We calculated the mean nearest-neighbour distance, maximum zone-centre phonon frequency without LO shift and minimum optical phonon frequency of 8 crystals that contain molybdenum with MACE-MPA-0 in MACE. The table gives the values. Unlike the other columns, the mean atomic mass did not come from the calculations. It followed directly from the formula.

| crystal | mean atomic mass (u) | mean nearest-neighbour distance (Å) | max. phonon at Γ, no LO shift (cm⁻¹) | min. optical phonon at Γ (cm⁻¹) |
|---|---|---|---|---|
| WMoO5 (I4mm) | 51.4 | 1.8921 | 908.33 | -108 |
| TaNbMoC3 (P3m1) | 67.6 | 2.2135 | 595.90 | -48 |
| Fe2NiMo2Si4 (P3m1) | 52.7 | 2.3379 | 273.93 | 62 |
| Co3MoGe4 (R3) | 70.4 | 2.3945 | 269.11 | 105 |
| TaV2MoP4 (P-6m2) | 62.8 | 2.4120 | 305.71 | 58 |
| MoSnSe4 (Imma) | 88.4 | 2.6082 | 188.62 | -147 |
| Pt3Mo2 (P-3m1) | 155.4 | 2.7660 | 193.41 | -78 |
| MoSn2 (P6_422) | 111.1 | 2.8805 | 154.39 | 66 |

Of the crystals in the table, WMoO5 had the highest maximum zone-centre phonon frequency without LO shift, at 908.33 cm⁻¹, and MoSn2 the lowest maximum zone-centre phonon frequency without LO shift, at 154.39 cm⁻¹. Crystals with a higher maximum zone-centre phonon frequency without LO shift mostly had a smaller mean nearest-neighbour distance. Against this tendency, TaV2MoP4 had a higher maximum zone-centre phonon frequency without LO shift than Fe2NiMo2Si4 (305.71 cm⁻¹ against 273.93 cm⁻¹) but a mean nearest-neighbour distance that was larger (2.4120 Å against 2.3379 Å). Where the table showed a negative phonon frequency, this represented an imaginary mode, and the structure in question was recorded as not stable in this form.